### Computed birefringence and refractive index, crystals of space group R-3

The table lists the birefringence and refractive index of 14 crystals of space group R-3, calculated with r2SCAN in the unnamed plane-wave code.

| crystal | birefringence, extraordinary less ordinary index | long-wavelength refractive index |
|---|---|---|
| CaLa2SiO6 | −0.055 | 2.084 |
| LiSbO3 | −0.191 | 1.830 |
| ZnSnO3 | −0.071 | 2.063 |
| HfZnF6 | 0.009 | 1.483 |
| HfCdO3 | −0.082 | 2.071 |
| RbSbF6 | 0.012 | 1.418 |
| CdTiO3 | −0.164 | 2.275 |
| LiTaO3 | −0.324 | 1.969 |
| TiZnF6 | 0.015 | 1.595 |
| Na2TaNbO6 | 0.020 | 2.262 |
| La2MgSiO6 | −0.017 | 2.089 |
| MgSnO3 | −0.089 | 1.889 |
| KTaO3 | −0.250 | 1.831 |
| NaTaO3 | −0.317 | 1.872 |

- In this table, birefringence and refractive index show no clear relation.
- The birefringence grows at every step along LiTaO3 -0.324, NaTaO3 -0.317, KTaO3 -0.250, where one element moves down its group.
- The mean birefringence is -0.218 among the 4 crystals that contain tantalum and -0.063 among the rest.
- At 0.020, the birefringence of Na2TaNbO6 is the highest. At -0.324, that of LiTaO3 is the lowest.